Calculations with RPBE in VASP give the ionisation energy and electron affinity of the 15 films that contain aluminium listed here. Structural relaxation was done beforehand with PBE, a different method from that of the calculations themselves.

```
crystal          crystal structure    film  ionisation energy (eV)  electron affinity (eV)
AlIn2AsP2(010)                Imm2  12.4 Å                   5.103                     3.8
AlGaInAs3(010)                Imm2   8.3 Å                   4.937                     3.8
AlInCdO4(11-20)                R3m   8.4 Å                   5.662                     4.4
Sc4AlInN6(010)                Cmmm   6.7 Å                   3.517                     2.5
YAlO3(11-20)                  R-3c  10.6 Å                   6.302                     2.2
AlGa2N3(11-20)                P3m1   4.8 Å                   5.254                     3.9
AlInO3(11-20)                  R3c  10.4 Å                   6.453                     4.6
GaAlSb2(11-20)                 R3m   8.8 Å                   4.631                     3.9
Al2Ga3As5(100)                Imm2   8.1 Å                   5.061                     3.9
AlIn2SbAs2(100)               Imm2   4.4 Å                   5.026                     3.7
AlInAsP(11-20)                P3m1  10.3 Å                   5.138                     3.8
Al2O3(100)                    C2/m  17.4 Å                   6.685                     2.4
AlGa2As3(100)                 Imm2  10.2 Å                   4.990                     4.1
NaAlGe(100)                 P4/nmm   4.2 Å                   3.051                     3.0
AlInCu2O4(010)                C2/m   7.7 Å                   4.458                     4.2
```

In this table, the electron affinity and the ionisation energy show no clear relation to each other.